Crystals that contain silicon: Debye temperature, density and mean nearest-neighbour distance

Calculations with MACE-MPA-0, run in MACE 0.3.16, provide the Debye temperature, density and mean nearest-neighbour distance of the 10 crystals that contain silicon in the table below. Unlike the other columns, the mean atomic mass comes from the formula alone, not from the calculations.

| crystal | structure | elastic Debye temperature (K) | density (g/cm³) | mean nearest-neighbour distance (Å) | mean atomic mass (u) |
|---|---|---|---|---|---|
| SiGeSnPb2C3 | Pmm2 | 269 | 7.5 | 2.1553 | 83.73 |
| Sr3SiO | Pm-3m | 333 | 4.0 | 2.7324 | 61.39 |
| Ni2SiGe | P2_1 | 357 | 7.5 | 2.3833 | 54.53 |
| ZrHfSiSnO8 | Pmm2 | 443 | 6.0 | 1.8580 | 45.38 |
| Co3NiSiGe | Pm | 471 | 8.4 | 2.3351 | 56.03 |
| CoMoSi | half-Heusler | 496 | 7.1 | 2.4076 | 60.99 |
| Ti7PdSi8 | Pm | 506 | 4.7 | 2.4611 | 41.64 |
| AlCo4SiO8 | F-43m | 514 | 4.9 | 1.8293 | 29.91 |
| Si8Ge3C5 | I-4m2 | 522 | 3.7 | 2.0132 | 31.41 |
| Cr2WSi6 | C222 | 678 | 6.7 | 2.4617 | 50.70 |

Of all entries, Cr2WSi6 has the highest Debye temperature, at 678 K, and SiGeSnPb2C3 the lowest Debye temperature, at 269 K. In most cases, a crystal with a higher Debye temperature shows a lower mean atomic mass. The tendency does not hold for CoMoSi and Ni2SiGe. Although CoMoSi has a higher Debye temperature (496 K against 357 K), its mean atomic mass is higher than that of Ni2SiGe (60.99 u against 54.53 u).